The ionisation energy, electron affinity and band gap in this table came from PBE calculations run in Quantum ESPRESSO, one for each of the 13 films that contain oxygen. The structures we used had already been relaxed with PBEsol, a different method from the one used here.

| crystal | crystal structure | film | ionisation energy (eV) | electron affinity (eV) | band gap (eV) |
|---|---|---|---|---|---|
| BeO(10-10) | wurtzite | 9.3 Å | 7.0 | 1.4 | 5.7 |
| La2O3(0001) | P-3m1 | 12.1 Å | 5.5 | 1.4 | 4.1 |
| TaAlO4(100) | C2/m | 11.6 Å | 7.6 | 3.6 | 4.0 |
| Sc2O3(0001) | P-3m1 | 11.1 Å | 7.0 | 3.0 | 3.9 |
| Al2O3(11-20) | R-3 | 9.6 Å | 7.3 | 3.6 | 3.7 |
| MgO(11-20) | P6_3/mmc | 8.7 Å | 5.3 | 2.2 | 3.1 |
| ZrHfO4(010) | P2_1/m | 5.2 Å | 5.3 | 2.3 | 3.0 |
| SiGeO4(001) | P2_1/c | 9.4 Å | 7.1 | 4.5 | 2.7 |
| ZrO2(100) | P4_2/nmc | 5.4 Å | 4.7 | 2.1 | 2.6 |
| SiO2(100) | P2_1 | 13.1 Å | 6.4 | 4.8 | 1.7 |
| BaO(110) | rock salt | 7.8 Å | 2.7 | 1.1 | 1.6 |
| ZrGeO4(100) | Cmmm | 13.1 Å | 7.7 | 6.5 | 1.2 |
| MgCd2O3(11-20) | P3m1 | 6.9 Å | 5.6 | 4.5 | 1.1 |

When we lined up electron affinity against ionisation energy, the crystals with a larger electron affinity mostly had a higher ionisation energy too, though not in every case. One exception was ZrHfO4(010) against BeO(10-10). ZrHfO4(010) had the larger electron affinity (2.3 eV against 1.4 eV), yet its ionisation energy was lower, 5.3 eV against 7.0 eV. The highest ionisation energy in the table belonged to ZrGeO4(100) (7.7 eV), and the lowest ionisation energy belonged to BaO(110) (2.7 eV).